### Elemental crystals: Poisson's ratio, longitudinal speed of sound and transverse speed of sound

Listed below are 14 elemental crystals together with their Poisson's ratio, longitudinal speed of sound and transverse speed of sound. The values come from LDA calculations performed in SIESTA.

```
crystal        Poisson's ratio  longitudinal speed of sound (km/s)  transverse speed of sound (km/s)
C (diamond)             0.0839                                18.2                              12.3
Si (diamond)            0.2287                                 8.7                               5.1
Si (P6_3/mmc)           0.2337                                 8.6                               5.1
Si (Cmcm)               0.2627                                 8.1                               4.6
Mg (hcp)                0.2676                                 6.3                               3.5
Mg (R-3m)               0.2727                                 6.2                               3.5
Mg (fcc)                0.3067                                 6.0                               3.1
W (bcc)                 0.2964                                 5.3                               2.9
Nb (bcc)                0.4323                                 5.1                               1.8
Se (P3_121)             0.2468                                 3.9                               2.2
Sn (P6_3/mmc)           0.2758                                 3.7                               2.1
Sb (R-3m)               0.2305                                 3.6                               2.2
Sb (hcp)                0.3443                                 3.5                               1.7
In (hcp)                0.4711                                 2.6                               0.6
```

Crystals with a higher longitudinal speed of sound tend to have a higher transverse speed of sound as well, although the trend is not without exceptions. A case that does not fit is the comparison of Nb (longitudinal speed of sound 5.1 km/s, transverse speed of sound 1.8 km/s) with Sb (R-3m) (longitudinal speed of sound 3.6 km/s, transverse speed of sound 2.2 km/s), where the higher longitudinal speed of sound is accompanied by a lower transverse speed of sound. The highest longitudinal speed of sound in the table belongs to C (18.2 km/s), and the lowest to In (2.6 km/s).